This table holds 10 crystals that contain magnesium. Each row gives the volume per atom and density of states near the Fermi level, calculated with PBE in GPAW 26.7.0.

```
crystal       structure  volume per atom (Å³)  DOS within 0.2 eV of the Fermi level (states/eV per atom)
MgRuP2              R3m                  20.8                                                      0.873
MgHf            WC type                  22.0                                                      0.754
Mg2Bi      antifluorite                  30.2                                                      0.710
Mg2Bi             P-6m2                  26.5                                                      0.542
LiMg            WC type                  21.3                                                      0.489
MgCuAsCl          I-4m2                  20.4                                                      0.434
MgAl3              Cmmm                  17.9                                                      0.393
MgCdAg2         Heusler                  18.8                                                      0.272
MgMnSn2H6          Amm2                  12.1                                                      0.237
MgCuSb     half-Heusler                  20.3                                                      0.152
```

At the top of the density of states near the Fermi level scale stands MgRuP2, with 0.873 states/eV per atom. At the bottom stands MgCuSb, with 0.152 states/eV per atom. As a rule, a larger volume per atom comes with a higher density of states near the Fermi level. The rule is a tendency, not a law. MgRuP2 has a volume per atom of 20.8 Å³ and a density of states near the Fermi level of 0.873 states/eV per atom. Mg2Bi (P-6m2) has a larger volume per atom, 26.5 Å³. Its density of states near the Fermi level, 0.542 states/eV per atom, is nonetheless lower. This pair goes against the trend. MgRuP2 and MgCuAsCl have nearly the same volume per atom, 20.8 Å³ and 20.4 Å³. Their density of states near the Fermi level differs clearly: 0.873 states/eV per atom against 0.434 states/eV per atom.